# Calculated values of volume per atom and density for crystals that contain cadmium

Using VASP 6.6.1, we computed the volume per atom and density of 12 crystals that contain cadmium at the PBE level. The results are listed in the table. The mean atomic mass listed in the table is not a calculated quantity but follows directly from the chemical formula.

| crystal | structure | volume per atom (Å³) | density (g/cm³) | mean atomic mass (u) |
|---|---|---|---|---|
| CdHgTeSe | R3m | 33.3 | 6.471 | 129.89 |
| ZnCd3Te2S2 | Pm | 29.3 | 5.115 | 90.24 |
| Zn3CdTeSe2S | Pmm2 | 25.6 | 5.082 | 78.27 |
| MgCdSn2Se4 | Cmmm | 25.2 | 5.690 | 86.25 |
| MgCd | P3m1 | 22.3 | 5.091 | 68.36 |
| CdZnS2 | P4/mmm | 18.9 | 5.307 | 60.48 |
| Cd3BiO8 | R-3m | 18.0 | 5.178 | 56.18 |
| TiCdPd2 | P4/mmm | 17.0 | 9.125 | 93.28 |
| Mg3ZnCd2O6 | Cm | 13.7 | 4.646 | 38.26 |
| CdHgIr2O6 | Amm2 | 12.3 | 10.723 | 79.34 |
| CdCuO2 | P4/mmm | 12.0 | 7.186 | 51.99 |
| CdTiO3 | cubic perovskite | 11.7 | 5.896 | 41.65 |

For the majority of entries, a crystal whose volume per atom is larger than that of another also has a higher mean atomic mass. Comparing Zn3CdTeSe2S and TiCdPd2 shows a deviation from this behaviour, since Zn3CdTeSe2S combines a larger volume per atom (25.6 Å³ against 17.0 Å³) with a mean atomic mass that is lower (78.27 u against 93.28 u). Averaged over the 3 crystals that contain tellurium, the volume per atom is 29.4 Å³, against 16.8 Å³ for the others. Of all entries, the volume per atom is largest for CdHgTeSe, at 33.3 Å³, and smallest for CdTiO3, at 11.7 Å³.